## Calculated substitution energy, change in volume per atom and distance to the site's neighbours for point defects in crystals that contain nitrogen

This entry covers 12 point defects in crystals that contain nitrogen. Their substitution energy, change in volume per atom and distance to the site's neighbours come from MACE-MPA-0+D3(BJ) calculations run in MACE.

```
crystal     crystal structure                      defect  substitution energy (eV)  change in volume (%)  mean distance to neighbours (Å)
Sr2BrN                   R-3m   O-doped, cell of 28 atoms                    −3.254                 −0.44                             2.63
AlN                  wurtzite   O-doped, cell of 48 atoms                    −1.906                  0.36                             1.96
Si3Ge3N8                   Pm   O-doped, cell of 28 atoms                    −1.769                  0.34                             1.86
Ge3N4                  P6_3/m   O-doped, cell of 28 atoms                    −1.713                  0.44                             1.94
AlGa5As2N4               P3m1  Se-doped, cell of 36 atoms                     0.445                  4.72                             2.48
InAlN2                   P3m1  Mg-doped, cell of 36 atoms                     1.556                  1.15                             2.13
Mg4Si3SnN8                 C2  Ga-doped, cell of 32 atoms                     2.917                  1.89                             1.96
Hf3N4                   I-43d   C-doped, cell of 28 atoms                     3.166                  0.51                             2.39
Sc5InN6                  P2/m   C-doped, cell of 24 atoms                     3.572                  1.31                             2.27
YSc2N3                   P2/m   C-doped, cell of 24 atoms                     3.583                  1.20                             2.34
Sc3AlN4                I4/mmm   C-doped, cell of 32 atoms                     3.636                  0.88                             2.21
Y2ScInN4                I-4m2  Si-doped, cell of 32 atoms                     4.726                  4.02                             2.56
```

Of all the crystals listed, Si-doped Y2ScInN4 comes out with the highest substitution energy (4.726 eV), while O-doped Sr2BrN has the lowest (−3.254 eV). In general, where the change in volume per atom is larger, the substitution energy is higher too, with some exceptions. It does not hold for Se-doped AlGa5As2N4 and C-doped Sc3AlN4. Here the crystal with the larger change in volume per atom, Se-doped AlGa5As2N4 (4.72 % against 0.88 %), is also the one whose substitution energy is lower (0.445 eV against 3.636 eV). Averaged over the 4 crystals that contain scandium, the substitution energy is 3.879 eV. For the rest it is −0.070 eV.

All defects here are neutral. Their energies refer to atoms exchanged with the pure elements.